Here we give the distance to the site's neighbours and change in volume per atom of 17 point defects in crystals that contain copper. The values come from PET-OMAD-S calculations in UPET.

| crystal | crystal structure | defect | mean distance to neighbours (Å) | change in volume (%) |
|---|---|---|---|---|
| Cu3SbS4 | I-42m | 25% N | 1.9548 | -11.335 |
| ScGaCu2O4 | P-3m1 | In-doped, cell of 32 atoms | 2.1661 | 2.819 |
| InCuSe2 | I-42d | 25% W | 2.3781 | 5.663 |
| CuPdP | P-62m | 16.7% S | 2.5215 | 0.467 |
| Ti2CuS4 | spinel | 12.5% Cl | 2.5229 | 1.067 |
| Al8CuPt3 | Cmmm | Sn-doped, cell of 24 atoms | 2.6200 | 1.945 |
| AlCu | R-3m | Zn-doped, cell of 32 atoms | 2.6491 | -0.407 |
| CuSn | NiAs type | 25% In | 2.6821 | -0.217 |
| Cu2ZnSnSe4 | I-4 | Y-doped, cell of 32 atoms | 2.6902 | 0.650 |
| Cu3Ge | P-6m2 | In-doped, cell of 36 atoms | 2.7079 | 1.422 |
| Al4CuPt3 | R3 | 12.5% Cd | 2.7260 | 2.473 |
| Cu2Sb | P4/nmm | 12.5% Sn | 2.7388 | -0.370 |
| CuAu3Sn4 | P2/m | 16.7% Ga | 2.7950 | 0.478 |
| CsCu4S3 | P4/mmm | 8.33% Cl | 2.8066 | 3.036 |
| Cu3SbSe4 | I-42m | 8.33% Pb | 2.8452 | 4.360 |
| CuAuSn2 | P3m1 | 5.56% Pb | 2.8466 | 0.609 |
| Al2Cu | I4/mcm | Ga-doped, cell of 24 atoms | 2.9219 | 0.104 |

In this table, the change in volume per atom and the distance to the site's neighbours show no clear relation. The mean distance to the site's neighbours is 2.4281 Å for the 3 crystals that contain sulfur, and 2.6635 Å for the rest.